The table below collects the band gaps for 10 crystals of space group R3m, computed with HSE06 in VASP 6.6.1. These calculations start from structures relaxed earlier with another method, namely LDA. One column doesn't come from the calculations at all. The mean atomic mass follows directly from each formula.

```
crystal      mean atomic mass (u)  band gap (eV)
Sc3PO7                       25.3           6.77
Al3Ga2P5                     37.5           2.16
Al3Ga2As5                    59.5           1.98
AlGa4As5                     68.0           1.76
Al3Ga2Sb5                    82.9           1.41
Zn2Cd2TeSe3                  90.0           1.01
Cd2Sn2Se3S                   91.4           0.38
Al2BiSb                      96.2           1.17
Sb3As                       110.1           0.00
BeGeBi2                     124.9           0.00
```

Broadly, crystals with a larger band gap have a lower mean atomic mass, though not every pair follows this. One exception is Al2BiSb against Zn2Cd2TeSe3: Al2BiSb has the larger band gap (1.17 eV against 1.01 eV), yet its mean atomic mass is higher, 96.2 u against 90.0 u. Look at this series, where one element moves down its group and nothing else changes: Al3Ga2P5 2.16 eV, Al3Ga2As5 1.98 eV, Al3Ga2Sb5 1.41 eV. The band gap goes down every time.